Point defects in crystals that contain indium: outward shift of the neighbours and defect formation energy

We start with a table of 10 point defects in crystals that contain indium. Its columns show the outward shift of the neighbours and defect formation energy, each calculated with UPET at the PET-MAD-S 1.6 level.

```
crystal	crystal structure	defect	mean outward shift of neighbours (Å)	defect formation energy (eV)
GaInBAs3	P3m1	Ga-on-In antisite, cell of 24 atoms	-0.1	-0.6
GaInS3	R32	Ga-on-In antisite, cell of 30 atoms	-0.1	0.3
LiIn2Pt	Heusler	Li vacancy, cell of 31 atoms	-0.1	0.3
In2Ag3Au3	Pmm2	In vacancy, cell of 31 atoms	-0.1	0.3
InSbTe3	P-1	Sb-on-In antisite, cell of 30 atoms	0.0	0.8
Na2Li4InSb	R-3m	In vacancy, cell of 31 atoms	0.1	1.3
InP	rock salt	In-on-P antisite, cell of 32 atoms	0.2	0.6
InAlSb2	P-4m2	Sb-on-Al antisite, cell of 32 atoms	0.2	1.5
AlGaInSb2As	Pm	Sb-on-Ga antisite (site 1 of 2), cell of 24 atoms	0.2	1.8
KGa2In2	I4/mmm	K-on-In antisite, cell of 25 atoms	0.3	1.1
```

The defect formation energy ranges from -0.6 eV for the Ga-on-In antisite in GaInBAs3 up to 1.8 eV for the Sb-on-Ga antisite in AlGaInSb2As. In most cases, a crystal whose outward shift of the neighbours is larger also has a higher defect formation energy. Not every pair follows this. The defect formation energy of the In-on-P antisite in InP (0.6 eV) is lower than that of the In vacancy in Na2Li4InSb (1.3 eV), even though the In-on-P antisite in InP has a larger outward shift of the neighbours, 0.2 Å against 0.1 Å. Here the defects carry no charge, and atoms are taken from or given to the pure elements.